The table lists the elastic constant C11, shear modulus and formation energy of 18 crystals that contain strontium, calculated with MACE-MPA-0 in MACE.

```
crystal,structure,C11 (GPa),shear modulus (GPa),formation energy (eV/atom)
Ba2SrHf3O9,P4/mmm,311.4,97.21,-3.5255
Sr3Ti2SnO9,P-3m1,288.6,95.80,-2.9752
Sr2HfSnO6,P4/m,240.3,89.64,-2.9574
SrCaHf2O6,P4/mmm,339.9,89.06,-3.4639
Sr3Hf2NbO9,P4/mmm,335.8,88.98,-3.3176
Sr2TaRuO6,P4/mmm,285.0,65.83,-2.5802
SrTiO3,R3m,271.5,63.56,-3.2976
BaSrPb2O6,P4/mmm,206.6,52.43,-1.7998
Sr2SnPbO6,Fm-3m,250.9,39.25,-2.0475
SrSi2,CdI2 type,118.5,35.89,-0.3738
Sr2TiOsS6,I4/m,120.2,27.28,-1.1145
Sr2TiMoS6,I4/m,108.3,27.10,-1.2646
SrCdSnH2,P3m1,83.7,21.15,-0.3201
SrCd2SbP,P3m1,73.4,21.08,-0.5256
Sr2SnBiP2,P4mm,68.7,10.19,-0.7144
SrGeS3,R32,65.1,7.46,-0.7452
K3Sr,Cu3Au type,5.6,1.77,0.1037
Rb3Sr,Cu3Au type,4.5,1.50,0.1214
```

Most crystals with a higher elastic constant C11 show a lower formation energy. The tendency does not hold for SrSi2 and SrGeS3. Although SrSi2 has a higher elastic constant C11, 118.5 GPa against 65.1 GPa, its formation energy of -0.3738 eV/atom is higher than the -0.7452 eV/atom of SrGeS3. Another exception concerns SrCdSnH2 and Sr2SnBiP2. The elastic constant C11 of SrCdSnH2 is higher (83.7 GPa against 68.7 GPa), but its formation energy is higher (-0.3201 eV/atom against -0.7144 eV/atom for Sr2SnBiP2).